The density and maximum zone-centre phonon frequency without LO shift of 8 crystals that contain magnesium, calculated at the r2SCAN level with the unnamed code, are listed in the table.

```json
[
  {"crystal": "Mg3ZnO4", "structure": "Pm-3m", "density (g/cm³)": 4.5, "max. phonon at Γ, no LO shift (cm⁻¹)": 532.2},
  {"crystal": "MgCd5S6", "structure": "P3m1", "density (g/cm³)": 4.3, "max. phonon at Γ, no LO shift (cm⁻¹)": 369.5},
  {"crystal": "CaMg2ZnCd2Se6", "structure": "Cm", "density (g/cm³)": 4.2, "max. phonon at Γ, no LO shift (cm⁻¹)": 300.8},
  {"crystal": "MgCO3", "structure": "R-3c", "density (g/cm³)": 3.0, "max. phonon at Γ, no LO shift (cm⁻¹)": 1458.2},
  {"crystal": "Mg2ZnCdSe4", "structure": "P3m1", "density (g/cm³)": 4.3, "max. phonon at Γ, no LO shift (cm⁻¹)": 321.3},
  {"crystal": "Mg2AsH", "structure": "P4/mmm", "density (g/cm³)": 3.2, "max. phonon at Γ, no LO shift (cm⁻¹)": 882.7},
  {"crystal": "MgPb2SeS2", "structure": "P-3m1", "density (g/cm³)": 6.6, "max. phonon at Γ, no LO shift (cm⁻¹)": 254.4},
  {"crystal": "MgSiO3", "structure": "R3c", "density (g/cm³)": 4.0, "max. phonon at Γ, no LO shift (cm⁻¹)": 858.7}
]
```

As a general tendency, crystals whose density is higher have a lower maximum zone-centre phonon frequency without LO shift. This tendency is not followed by Mg3ZnO4 and CaMg2ZnCd2Se6. Although the density of Mg3ZnO4 is higher (4.5 g/cm³ against 4.2 g/cm³), its maximum zone-centre phonon frequency without LO shift of 532.2 cm⁻¹ is higher than the 300.8 cm⁻¹ of CaMg2ZnCd2Se6. When the crystals are divided according to whether they contain selenium, mean densities of 5.0 g/cm³ (for the 3 that do) and 3.8 g/cm³ (for the others) are obtained.